Using LAK in VASP, we obtain the maximum atomic spin moments of 11 crystals of four elements. The table below lists the results. For the structures, we rely on a prior relaxation with PBE. We take the mean atomic mass directly from the formula rather than from the calculations.

| crystal | structure | max. spin moment of an atom (μB) | mean atomic mass (u) |
|---|---|---|---|
| Y2TiAlO6 | Fm-3m | 0.5 | 35 |
| Cs2Fe2I3Cl3 | Cm | 3.6 | 86 |
| Ba2MgIrO6 | Fm-3m | 1.7 | 59 |
| CrFeNiPt | P4mm | 3.2 | 90 |
| KIn2MoF6 | Fm-3m | 2.6 | 48 |
| Co2PdRuGe2 | P-6m2 | 2.0 | 78 |
| Ba2SrIrO6 | Fm-3m | 1.8 | 65 |
| VCrS2O2 | Cmmm | 2.7 | 33 |
| Ba2CaIrO6 | Fm-3m | 1.7 | 60 |
| AlFeAs2O6 | R3m | 4.2 | 33 |
| Ta2MnFeO8 | Cm | 4.1 | 50 |

The maximum atomic spin moment ranges from 0.5 μB for Y2TiAlO6 to 4.2 μB for AlFeAs2O6. We find no clear connection between the maximum atomic spin moment and the mean atomic mass of these crystals.